## Crystals of space group Cm: effective hole mass, band gap and volume per atom

This table lists the effective hole mass, band gap and volume per atom of 8 crystals of space group Cm. The values were calculated with r2SCAN in VASP.

| crystal | hole mass (mₑ) | band gap (eV) | volume per atom (Å³) |
|---|---|---|---|
| GeBi2Te2S2 | 0.202 | 0.4 | 31.7 |
| BaAg2GeSeS3 | 0.526 | 0.9 | 24.5 |
| Al5Sb2P3 | 0.319 | 1.0 | 23.7 |
| Al3GaInSb5 | 0.159 | 1.1 | 30.5 |
| MgZn6CdO8 | 0.760 | 1.3 | 12.4 |
| AlGa5As2P4 | 0.231 | 1.7 | 21.1 |
| ZrHf2TiO8 | 2.911 | 3.3 | 13.4 |
| ZrHfGe2O8 | 2.414 | 4.3 | 12.9 |

GeBi2Te2S2 has a volume per atom of 31.7 Å³. This is the largest volume per atom in the table. MgZn6CdO8 has the smallest volume per atom, at 12.4 Å³. Most crystals with a larger band gap show a smaller volume per atom. This does not have to hold for every pair. Comparing ZrHf2TiO8 and MgZn6CdO8 shows an exception. The band gap is larger for ZrHf2TiO8 (3.3 eV) than for MgZn6CdO8 (1.3 eV). The volume per atom, however, is larger for ZrHf2TiO8 (13.4 Å³) than for MgZn6CdO8 (12.4 Å³). I split the table into two groups. The 3 crystals that contain oxygen have a mean volume per atom of 12.9 Å³. For the rest, the mean is 26.3 Å³.